## Volume per atom, formation energy, effective hole mass and effective electron mass for a set of crystals that contain gallium

For 6 crystals that contain gallium we tabulate the volume per atom, formation energy, effective hole mass and effective electron mass. These are computed results, obtained with PBE using VASP.

```
crystal     structure  volume per atom (Å³)  formation energy (eV/atom)  hole mass (mₑ)  electron mass (mₑ)
AlGaB2N4         P3m1                  8.57                       -0.67             0.8                0.48
YGa2InO6           R3                 12.02                       -2.12             2.0                0.27
Al2GaP2N         Imm2                 17.15                       -0.57             0.5                0.16
Ga4As3P         P-43m                 22.97                       -0.36             0.1                0.03
AlGa4As5          I-4                 23.70                       -0.37             0.1                0.03
Al2GaIn5P8       Amm2                 24.18                       -0.34             0.2                0.10
```

As a general trend, a crystal with a higher formation energy tends to have a larger volume per atom too. Compare AlGaB2N4 with YGa2InO6. The formation energy is -0.67 eV/atom for AlGaB2N4 and -2.12 eV/atom for YGa2InO6, so AlGaB2N4 has the higher formation energy, but its volume per atom is smaller: 8.57 Å³ against 12.02 Å³. Of the crystals listed, Al2GaIn5P8 has the largest volume per atom (24.18 Å³) and AlGaB2N4 the smallest (8.57 Å³). The 3 crystals that contain phosphorus have a mean volume per atom of 21.43 Å³, the others a mean of 14.76 Å³.

PBE usually gives volumes slightly larger than measured ones, and so densities that are slightly too low.